Degree of spin polarisation near the Fermi level and net spin moment per atom in crystals that contain fluorine

This table covers 9 crystals that contain fluorine. It gives their degree of spin polarisation near the Fermi level and net spin moment per atom, calculated with PBE. The program was Quantum ESPRESSO 7.5. The crystal structures were relaxed beforehand with a different method, PBEsol. The mean atomic mass is not a calculated result. It follows from the formula.

| crystal | structure | degree of spin polarisation (%) | mean atomic mass (u) | net moment per atom (μB) |
|---|---|---|---|---|
| MgCuF4 | Cmmm | 100.00 | 27.31 | 0.167 |
| Cs2InCoF6 | Fm-3m | 92.25 | 55.36 | 0.222 |
| LiIrF6 | R-3 | 100.00 | 39.14 | 0.250 |
| Cs2CoCuF6 | Fm-3m | 51.00 | 50.23 | 0.275 |
| CuF2 | P4_2/mnm | 98.17 | 33.85 | 0.333 |
| Cs2CoAgF6 | Fm-3m | 73.37 | 54.66 | 0.364 |
| VPF | Cmmm | 61.58 | 33.64 | 0.366 |
| Cs2NaCoF6 | Fm-3m | 100.00 | 46.17 | 0.400 |
| FeF2 | P4_2/mnm | 100.00 | 31.28 | 1.333 |

The net spin moment per atom is largest for FeF2, 1.333 μB, and smallest for MgCuF4, 0.167 μB. In this table the net spin moment per atom and the mean atomic mass show no clear relation. Compare Cs2CoAgF6 and VPF. Net spin moment per atom: 0.364 μB and 0.366 μB. Mean atomic mass: 54.66 u and 33.64 u. Similar net spin moment per atom, different mean atomic mass. A calculated result says nothing about synthesis. Some of these crystals are known only on paper.